Using VASP 6.6.1 with B3LYP, I obtained the minimum direct gaps of 8 crystals of space group C2/m, listed in the table below. All calculations used structures that had previously been relaxed with PBE. The column with the mean atomic mass is determined by the formula of each crystal rather than by the calculations.

| crystal | mean atomic mass (u) | minimum direct gap (eV) |
|---|---|---|
| TiO2 | 26.62 | 4.71 |
| Si | 28.09 | 1.78 |
| MgZrO3 | 32.71 | 6.07 |
| Y2Si2O7 | 31.45 | 6.86 |
| MgHfO3 | 50.16 | 5.92 |
| In2Si2O7 | 36.16 | 4.76 |
| MgTiO3 | 24.03 | 5.77 |
| Sc2Si2O7 | 23.46 | 6.65 |

For these crystals, knowing the mean atomic mass says little about the minimum direct gap. The smallest minimum direct gap in this set is that of Si (1.78 eV), and the largest is that of Y2Si2O7 (6.86 eV). Replacing one element by the elements below it in the same group does not change the minimum direct gap in one direction, as the series MgTiO3 5.77 eV, MgZrO3 6.07 eV, MgHfO3 5.92 eV shows.